### Point defects in crystals that contain palladium, calculated maximum atomic spin moment and change in volume per atom

13 point defects in crystals that contain palladium. Columns: maximum atomic spin moment and change in volume per atom. Values calculated with PBEsol, run in the unnamed code.

| crystal | crystal structure | defect | max. spin moment of an atom (μB) | change in volume (%) |
|---|---|---|---|---|
| LiMnPd2 | Heusler | Bi-doped, cell of 32 atoms | 3.8 | 3.4 |
| PdS | P4_2/m | Fe-doped, cell of 32 atoms | 2.1 | -0.7 |
| Ti2PdPt9 | P4/mmm | Co-doped, cell of 24 atoms | 1.3 | -1.2 |
| Fe3Co5Pd2 | P3m1 | 16.7% Al | 2.7 | 0.9 |
| Fe2CoPd | P4/mmm | Ga-doped, cell of 32 atoms | 2.8 | 0.4 |
| Co4Pd3 | C2/m | 16.7% Cu | 1.8 | -1.9 |
| FeNi4Pd2Pt | P4mm | Al-doped, cell of 32 atoms | 3.0 | -0.7 |
| MnPd2 | Pnma | Co-doped, cell of 24 atoms | 3.7 | -0.8 |
| NiPdGe | P4/nmm | 25% Fe | 0.8 | 0.2 |
| CuPd7 | Fm-3m | Co-doped, cell of 32 atoms | 2.2 | 0.0 |
| Ni2Pd2SiGe3 | Pm | 12.5% Mn, +3% biaxial strain in the (001) plane | 1.9 | 0.4 |
| CeMgPd | P-62m | Cu-doped, cell of 27 atoms | 0.6 | -0.2 |
| MnPd | CsCl type | Cu-doped, cell of 32 atoms | 3.9 | -0.5 |

Checked maximum atomic spin moment against change in volume per atom: no clear connection in these data. Range of change in volume per atom: from -1.9 % for Co4Pd3 with 16.7% Cu to 3.4 % for Bi-doped LiMnPd2.